Computed minimum direct gap and mean nearest-neighbour distance of selected crystals that contain selenium

This table lists the minimum direct gap and mean nearest-neighbour distance of 8 crystals that contain selenium, calculated with r2SCAN+rVV10 in VASP 6.6.1.

```
crystal            minimum direct gap (eV)  mean nearest-neighbour distance (Å)
Pb2Bi2Se5 (P-3m1)                      0.7                                 2.96
Mo2SeS3 (P3m1)                         1.3                                 2.43
Pb4Bi4Te5Se5 (Pm)                      0.9                                 3.02
W4TeSe5S2 (P3m1)                       0.5                                 2.52
GaInTeSe (P-6m2)                       0.3                                 2.64
Bi3SbTe4Se2 (Pm)                       0.4                                 3.01
TaTl3Se4 (I-43m)                       2.4                                 2.71
WMo3Te7Se (P3m1)                       0.8                                 2.69
```

TaTl3Se4 shows the largest minimum direct gap in the set, 2.4 eV, while GaInTeSe shows the smallest, 0.3 eV. No systematic connection between the minimum direct gap and the mean nearest-neighbour distance is apparent in these data. For the 5 crystals that contain tellurium, the minimum direct gap averages 0.6 eV. The other crystals average 1.5 eV.